The transverse speed of sound, Poisson's ratio, volume per atom and shear modulus shown here for 9 crystals of space group Cmmm that contain nickel come from PET-OMat-S calculations run in UPET.

| crystal | transverse speed of sound (km/s) | Poisson's ratio | volume per atom (Å³) | shear modulus (GPa) |
|---|---|---|---|---|
| Y2MgNiAu | 1.9 | 0.342 | 22.1 | 24.5 |
| Y2MgCdNi | 2.2 | 0.308 | 23.4 | 24.8 |
| In3Ni2Ag | 2.1 | 0.321 | 19.3 | 34.6 |
| Fe7Ni | 2.8 | 0.304 | 11.4 | 62.7 |
| Al8Ni5Cu2Ru | 3.3 | 0.314 | 12.5 | 65.2 |
| GdCoNi4 | 2.7 | 0.295 | 13.7 | 66.2 |
| Ti3NiSi8 | 4.6 | 0.229 | 15.7 | 79.7 |
| Al6NiCu2Ru3 | 3.7 | 0.259 | 13.2 | 91.1 |
| CoNi2Pt | 2.8 | 0.291 | 12.2 | 96.4 |

On the whole, a higher Poisson's ratio goes along with a lower shear modulus in this table. CoNi2Pt and Ti3NiSi8 go against the trend. With 0.291 against 0.229, CoNi2Pt has the higher Poisson's ratio, yet its shear modulus of 96.4 GPa is higher than the 79.7 GPa of Ti3NiSi8. Among these, Y2MgNiAu has the highest Poisson's ratio (0.342) and Ti3NiSi8 has the lowest Poisson's ratio (0.229). GdCoNi4 and CoNi2Pt nearly match in Poisson's ratio (0.295 and 0.291), while their values of shear modulus, 66.2 GPa and 96.4 GPa, are clearly apart.